The table below lists the maximum atomic spin moments of 8 crystals that contain chromium, calculated with r2SCAN in VASP 6.6.1. The atomic positions and cell parameters were fixed at the result of a preceding relaxation with PBE+U. The mean atomic mass listed in the table is not a result of the calculations but follows directly from the chemical formula.

```
crystal,mean atomic mass (u),max. spin moment of an atom (μB)
MnCr2Bi3O9 (Cmc2_1),62.0,3.81
Mn2Cr2Bi2O9 (Pbam),51.7,4.36
Ba2TiCrO6 (P3m1),47.1,2.42
Ba4TaCrO8 (Cmmm),65.0,2.82
Na2CrP2O8 (Pba2),22.1,2.04
BaSr3Cr4O12 (P1),40.0,2.00
Cr2Cd3O7 (Cmcm),46.1,2.08
Ba2SrCr6O15 (C2),38.1,2.76
```

In general, the maximum atomic spin moment is larger where the mean atomic mass is higher, with some exceptions. The tendency does not hold for Ba4TaCrO8 and Mn2Cr2Bi2O9: with 65.0 u the mean atomic mass of Ba4TaCrO8 is higher than the 51.7 u of Mn2Cr2Bi2O9, while the maximum atomic spin moment of Ba4TaCrO8, 2.82 μB, is smaller than that of Mn2Cr2Bi2O9, 4.36 μB. At the two ends of the range in maximum atomic spin moment are BaSr3Cr4O12, with 2.00 μB, and Mn2Cr2Bi2O9, with 4.36 μB. It should be borne in mind that these calculations do not show whether every crystal listed can be made. Some are known only as hypothetical structures.